**Mean nearest-neighbour distance and work function for films with (001) faces**

The table lists the mean nearest-neighbour distance and work function of 7 films with (001) faces, calculated with LDA in SIESTA 5.4.2.

```
crystal        crystal structure                     film  mean nearest-neighbour distance (Å)  work function (eV)
PdSi(001)                   Pnma                   12.2 Å                                 2.41                4.70
LiZn(001)                  Fd-3m                    5.9 Å                                 2.53                2.87
NiCu4Ag2(001)                  –   8 Å, Ag at the surface                                 2.46                4.59
ZrTiZn(001)                    –  11 Å, Zr at the surface                                 2.73                3.53
VO2(001)                P4_2/mnm                    4.2 Å                                 1.79                4.67
AgPt(001)                      –   8 Å, Pt at the surface                                 2.76                6.07
WMo2(001)                   Fmmm                   20.0 Å                                 2.67                4.54
```

Across the table the mean nearest-neighbour distance ranges from 1.79 Å for VO2(001) to 2.76 Å for AgPt(001). No clear trend connects the work function with the mean nearest-neighbour distance here. NiCu4Ag2(001) and VO2(001) have nearly the same work function (4.59 eV and 4.67 eV) but clearly different mean nearest-neighbour distances (2.46 Å and 1.79 Å).